# Values of net spin moment per atom and formation energy in crystals of space group Pmm2

For 11 crystals of space group Pmm2 I have put together the net spin moment per atom and formation energy below. None of these numbers are measured. They come from LDA calculations run in VASP 6.6.1.

| crystal | net moment per atom (μB) | formation energy (eV/atom) |
|---|---|---|
| Hf2TiTaO8 | 0.08 | -3.551 |
| Hf2TiNbO8 | 0.04 | -3.525 |
| CsTiSeO | 0.13 | -1.692 |
| KTiSeS | 0.22 | -1.077 |
| CsTiSeS | 0.21 | -1.065 |
| RbTiSeS | 0.22 | -1.058 |
| NaTiSeS | 0.19 | -1.044 |
| CsTiTeSe | 0.25 | -0.740 |
| TiVPb2Se6 | 0.10 | -0.517 |
| MnBeSeS | 1.21 | -0.461 |
| Fe2CoNi5Pt4 | 1.00 | -0.084 |

The net spin moment per atom is largest for MnBeSeS (1.21 μB) and smallest for Hf2TiNbO8 (0.04 μB). There is a tendency for a higher formation energy to go with a larger net spin moment per atom. It is a tendency, not a strict rule. The tendency does not hold for TiVPb2Se6 and KTiSeS. Although TiVPb2Se6 has a higher formation energy (-0.517 eV/atom against -1.077 eV/atom), its net spin moment per atom (0.10 μB) is smaller than that of KTiSeS (0.22 μB).

One caution: a calculation of this kind does not show that a crystal can be made. Some of the ones here exist only on paper.